Results: lattice parameter a and minimum direct gap of crystals with the cubic perovskite structure that contain chlorine

This page collects the lattice parameter a and minimum direct gap of 8 crystals with the cubic perovskite structure that contain chlorine, as calculated with LAK in VASP. The mean atomic mass was worked out from the formula of each crystal, not from the calculations.

\begin{tabular}{lrrr}
\hline
crystal & a (Å) & mean atomic mass (u) & minimum direct gap (eV) \\
\hline
KHgCl3 & 5.33 & 69.21 & 1.6 \\
CsPbCl3 & 5.69 & 89.29 & 2.8 \\
KCaCl3 & 5.35 & 37.11 & 5.7 \\
KCdCl3 & 5.23 & 51.57 & 3.6 \\
KPbCl3 & 5.70 & 70.53 & 2.9 \\
LiCdCl3 & 5.21 & 45.14 & 3.7 \\
CsCdCl3 & 5.30 & 70.33 & 3.3 \\
NaCdCl3 & 5.22 & 48.35 & 3.7 \\
\hline
\end{tabular}

Crystals with a higher mean atomic mass mostly show a smaller minimum direct gap, with some exceptions. One exception is KPbCl3 against KHgCl3: KPbCl3 has the higher mean atomic mass (70.53 u against 69.21 u), yet its minimum direct gap is larger, at 2.9 eV compared with 1.6 eV. The minimum direct gap is largest for KCaCl3 and smallest for KHgCl3, at 5.7 eV and 1.6 eV respectively. The mean atomic mass of KHgCl3 and of CsCdCl3 is nearly identical, at 69.21 u and 70.33 u, yet the minimum direct gap is 1.6 eV for KHgCl3 and 3.3 eV for CsCdCl3.